## Calculated density and band gap for crystals of space group I-4m2

17 crystals of space group I-4m2 with their density and band gap, calculated with WC in Quantum ESPRESSO 7.5.

```
crystal,density (g/cm³),band gap (eV)
GeBiSbTe4,6.807,0.000
GeBiSbSe4,6.463,0.000
KLiHgTe2,5.512,0.468
In3Sb2P,5.463,0.000
AlSb,5.418,0.000
GeBiSbS4,5.378,0.000
LiZnAgS2,4.795,0.441
Ga3P2N,4.677,0.185
Ga3AsP2,4.564,1.188
KLiCdTe2,4.551,1.303
Y2VAsO8,4.523,3.449
KLiZnTe2,4.394,1.485
ZrTiO4,4.390,2.241
LiZnInS2,4.245,1.349
KLiMgTe2,3.575,2.141
KLiZnS2,2.895,2.453
NaLiZnS2,2.855,1.953
```

Mostly, a crystal with a larger band gap has a lower density. An exception is Y2VAsO8: its band gap is larger than that of NaLiZnS2 (3.449 eV against 1.953 eV), yet its density is higher (4.523 g/cm³ against 2.855 g/cm³). The same holds for KLiHgTe2 against GeBiSbS4, where the band gap is larger for KLiHgTe2 (0.468 eV against 0.000 eV) while the density is higher (5.512 g/cm³ against 5.378 g/cm³). The 5 crystals that contain antimony have a mean band gap of 0.000 eV, the others 1.555 eV. WC tends to give band gaps below the measured values.